**Table of bulk modulus and Poisson's ratio for crystals of space group Pnma**

This entry covers 10 crystals of space group Pnma. Their bulk modulus and Poisson's ratio were calculated with MACE-MPA-0, using MACE. The column of mean atomic mass comes from the formula, not from the calculations.

```
crystal  bulk modulus (GPa)  Poisson's ratio  mean atomic mass (u)
YGaO3                178.25           0.3011                  41.3
MgHfO3               170.57           0.2679                  50.2
ZrTaSi               163.11           0.2475                 100.1
CdAl2O4              156.09           0.3448                  32.9
Y2ZrO5               115.14           0.2962                  43.6
MgAgP                 77.06           0.3915                  54.4
LaLuSe3               54.98           0.3016                 110.2
Li2MgP                39.69           0.2362                  17.3
Ca3GeS                39.50           0.2897                  45.0
TlSbS3                18.31           0.2968                  84.5
```

The Poisson's ratio ranges from 0.2362 for Li2MgP to 0.3915 for MgAgP. The Poisson's ratio and the mean atomic mass show no clear relation in this table. Y2ZrO5 and TlSbS3 match closely in Poisson's ratio (0.2962, 0.2968). Their mean atomic mass values of 43.6 u and 84.5 u do not.